### The defect formation energy, gap between filled and empty levels, outward shift of the neighbours and maximum shift of a host atom of point defects in crystals that contain tellurium

The 13 point defects in crystals that contain tellurium in the following table are characterised by their defect formation energy, gap between filled and empty levels, outward shift of the neighbours and maximum shift of a host atom, each value being the result of a calculation with PBE in VASP 6.6.1.

```
crystal      crystal structure                                                                      defect  defect formation energy (eV)  gap between filled and empty levels (eV)  mean outward shift of neighbours (Å)  max. shift of a host atom (Å)
Mg2Zn2HgTe5                R3m                           Mg-on-Te antisite (site 1 of 5), cell of 30 atoms                         2.251                                       0.3                                -0.019                          1.886
ZnCdTe2                   P3m1                        Te vacancy (next to 1 Cd and 3 Zn), cell of 35 atoms                         2.579                                       0.9                                -0.048                          1.430
ScSb3Te4Se2                  –                    Se-on-Sb antisite (site 1 of 3), sheet, cell of 20 atoms                         0.898                                       0.0                                 0.153                          0.690
Ge2Sn4Te5Se               P3m1                           Ge-on-Te antisite (site 1 of 5), cell of 36 atoms                         1.554                                       0.0                                -0.330                          0.339
Zn2CdTe3                    Cm                                  Cd vacancy (site 2 of 2), cell of 35 atoms                         2.196                                       0.0                                -0.271                          0.335
Bi3SbTe6                     –                           Te vacancy (site 4 of 6), sheet, cell of 19 atoms                         1.719                                       0.2                                -0.127                          0.296
MgZnCd2Te4                  Cm                                         Cd-on-Zn antisite, cell of 32 atoms                        -0.057                                       1.0                                 0.149                          0.156
ZnHgTeSe                   R3m                                         Te-on-Se antisite, cell of 28 atoms                         0.127                                       0.0                                 0.132                          0.136
Sc4Te3Se3                    –                    Te-on-Se antisite (6-fold site), sheet, cell of 20 atoms                         0.819                                       0.6                                 0.094                          0.135
Zn4TeSe3                 P-43m                                         Se-on-Te antisite, cell of 32 atoms                        -0.597                                       0.9                                -0.126                          0.126
WTeO6                      R-3  W-on-Te antisite, +1% biaxial strain in the (0001) plane, cell of 32 atoms                        -5.442                                       1.6                                -0.018                          0.059
Mg3CdTe4                 P-43m                                         Cd-on-Mg antisite, cell of 32 atoms                         0.846                                       1.7                                 0.045                          0.045
K2Te              antifluorite                                                Te vacancy, cell of 23 atoms                         0.613                                       0.6                                 0.036                          0.036
```

- The defect formation energy broadly follows the maximum shift of a host atom, so that crystals whose maximum shift of a host atom is larger tend to have a defect formation energy that is higher too.
- Compare the Cd-on-Zn antisite in MgZnCd2Te4 and the Cd-on-Mg antisite in Mg3CdTe4. Although the maximum shift of a host atom of the Cd-on-Zn antisite in MgZnCd2Te4 is larger (0.156 Å against 0.045 Å), its defect formation energy (-0.057 eV) is lower than the 0.846 eV of the Cd-on-Mg antisite in Mg3CdTe4.
- The comparison of the Se-on-Te antisite in Zn4TeSe3 with the Te vacancy in K2Te also runs against the trend. With a maximum shift of a host atom of 0.126 Å, the Se-on-Te antisite in Zn4TeSe3 exceeds the 0.036 Å of the Te vacancy in K2Te and thus has the larger maximum shift of a host atom, but its defect formation energy (-0.597 eV) is lower than the value of 0.613 eV obtained for the Te vacancy in K2Te.
- The maximum shifts of a host atom range from 0.036 Å for the Te vacancy in K2Te up to 1.886 Å for the Mg-on-Te antisite in Mg2Zn2HgTe5.

All defects are taken to be neutral, with energies given for the exchange of atoms with the pure elements.